For 9 films with (0001) faces, the maximum atomic spin moment and density of states near the Fermi level given below were calculated with WC using FLEUR. Structures had previously been relaxed with PBE.

| crystal | crystal structure | film | max. spin moment of an atom (μB) | DOS within 0.2 eV of the Fermi level (states/eV per atom) |
|---|---|---|---|---|
| Cr2CN(0001) | P-3m1 | 8.1 Å | 0.00 | 0.69 |
| TiAg2(0001) | – | 14 Å, Ti at the surface | 0.61 | 0.89 |
| CoCu2(0001) | P-3m1 | 12.7 Å | 1.63 | 0.90 |
| Co(0001) | hcp | 14.1 Å | 1.75 | 0.91 |
| Fe2Ni2W(0001) | – | 8 Å, W at the surface | 2.40 | 1.11 |
| Al3Fe2(0001) | – | 12 Å, Fe at the surface | 2.60 | 1.13 |
| Fe2Ni2Ru(0001) | – | 8 Å, Ru at the surface | 2.72 | 1.19 |
| Fe3Ni2(0001) | – | 8 Å, Fe at the surface | 3.03 | 1.35 |
| Sm(0001) | R-3m | 6.1 Å | 5.93 | 8.13 |

Ordering the crystals by maximum atomic spin moment gives exactly the same sequence as ordering them by density of states near the Fermi level. Of the crystals listed, Sm(0001) has the largest maximum atomic spin moment (5.93 μB) and Cr2CN(0001) the smallest maximum atomic spin moment (0.00 μB).